# Results for films with (101) faces, work function and mean nearest-neighbour distance

The table below gives the work function and mean nearest-neighbour distance of 7 films with (101) faces, all calculated with PBEsol in VASP.

```
crystal	crystal structure	film	work function (eV)	mean nearest-neighbour distance (Å)
WO3(101)	P4/ncc	11.0 Å	5.836	1.79
Fe3Ni5Pt2(101)	–	10 Å, Pt at the surface	5.391	2.46
NiRu(101)	P4/mmm	10.5 Å	5.233	2.50
TlNi2Se2(101)	I4/mmm	7.3 Å	4.758	2.36
TiAl(101)	P4/mmm	4.6 Å	4.414	2.72
BaRu2As2(101)	–	8 Å, As at the surface	4.234	2.59
La2BiO2(101)	I4/mmm	11.6 Å	1.734	2.50
```

There is a tendency for the mean nearest-neighbour distance to be smaller in crystals whose work function is larger. TiAl(101) and La2BiO2(101) go against this. The work function of TiAl(101) is larger (4.414 eV against 1.734 eV), but its mean nearest-neighbour distance is larger (2.72 Å against 2.50 Å). The mean nearest-neighbour distance ranges from 1.79 Å for WO3(101) to 2.72 Å for TiAl(101).